Calculations with PBE in the unnamed code provided the band gap, elastic constant C12 and elastic constant C33 of the 9 crystals that contain aluminium in the table. Values of the mean atomic mass were obtained from the formula, not from the calculations.

| crystal | structure | band gap (eV) | C12 (GPa) | mean atomic mass (u) | C33 (GPa) |
|---|---|---|---|---|---|
| HfTiAlCuO6 | R3 | 1.08 | 176.9 | 41.3 | 238.0 |
| AlW2 | P4_2/mnm | 0.00 | 173.4 | 131.6 | 483.9 |
| TiAlC2 | P4/mmm | 0.00 | 153.0 | 24.7 | 356.0 |
| AlInO3 | R3c | 2.31 | 143.4 | 38.0 | 242.3 |
| Sc2AlBiO6 | R3 | 2.59 | 134.7 | 42.2 | 203.6 |
| Al5W | P6_322 | 0.00 | 61.7 | 53.1 | 284.4 |
| MnAl | P4/mmm | 0.00 | 42.2 | 41.0 | 147.3 |
| GaAlAs2 | R3m | 0.68 | 37.6 | 61.6 | 132.3 |
| AlBSb2 | R3m | 0.00 | 30.8 | 70.3 | 153.7 |

For most pairs of crystals in the table, the one with the higher elastic constant C33 also has the higher elastic constant C12. TiAlC2 and HfTiAlCuO6 do not follow this trend. TiAlC2 has the higher elastic constant C33 (356.0 GPa against 238.0 GPa), but its elastic constant C12 is lower (153.0 GPa against 176.9 GPa). PBE typically underestimates band gaps relative to measurement.